**Calculated mean nearest-neighbour distance and maximum zone-centre phonon frequency without LO shift of crystals of three elements**

The mean nearest-neighbour distance and maximum zone-centre phonon frequency without LO shift of 18 crystals of three elements were calculated with PET-OMAD-S+D3(BJ) by means of UPET. The values are reported in the table below.

| crystal | structure | mean nearest-neighbour distance (Å) | max. phonon at Γ, no LO shift (cm⁻¹) |
|---|---|---|---|
| Bi2TeSe | P3m1 | 2.98 | 160.4 |
| Zn2TeSe | R3m | 2.46 | 224.3 |
| Zn3Te2Se | Imm2 | 2.48 | 228.2 |
| Cd6SeS5 | P-4m2 | 2.51 | 295.8 |
| InSb3S6 | R3m | 2.64 | 303.8 |
| ScGaAs2 | P3m1 | 2.48 | 308.1 |
| ZnHgS2 | P3m1 | 2.35 | 340.3 |
| Zn7Se3S4 | R3m | 2.33 | 343.5 |
| MgCd5S6 | P3m1 | 2.48 | 374.9 |
| Zn2PCl | P3m1 | 2.31 | 381.0 |
| Sc5In3N8 | P3m1 | 2.13 | 621.9 |
| Zn2IN | P3m1 | 2.12 | 633.5 |
| Be2SeS | I-42d | 2.11 | 643.9 |
| Sc5AlN6 | C2/m | 2.16 | 715.9 |
| HfSi5C6 | P3m1 | 1.90 | 901.3 |
| Si7PbC8 | Pm | 1.89 | 938.6 |
| ZnSiN2 | R3m | 1.77 | 1022.7 |
| Ag2CO3 | P2_1/m | 1.59 | 1491.3 |

As a rule, though not without exceptions, the crystals with the larger mean nearest-neighbour distances are those with the lower maximum zone-centre phonon frequencies without LO shift. An exception is provided by InSb3S6 and Zn2TeSe. The mean nearest-neighbour distance is larger for InSb3S6, at 2.64 Å compared with 2.46 Å, yet the maximum zone-centre phonon frequency without LO shift of InSb3S6 is higher, at 303.8 cm⁻¹ compared with 224.3 cm⁻¹. MgCd5S6 and ZnHgS2 constitute a further case in which the tendency is not obeyed. Despite the larger mean nearest-neighbour distance of MgCd5S6 (2.48 Å, as against 2.35 Å), the maximum zone-centre phonon frequency without LO shift calculated for MgCd5S6, 374.9 cm⁻¹, is higher than the 340.3 cm⁻¹ of ZnHgS2.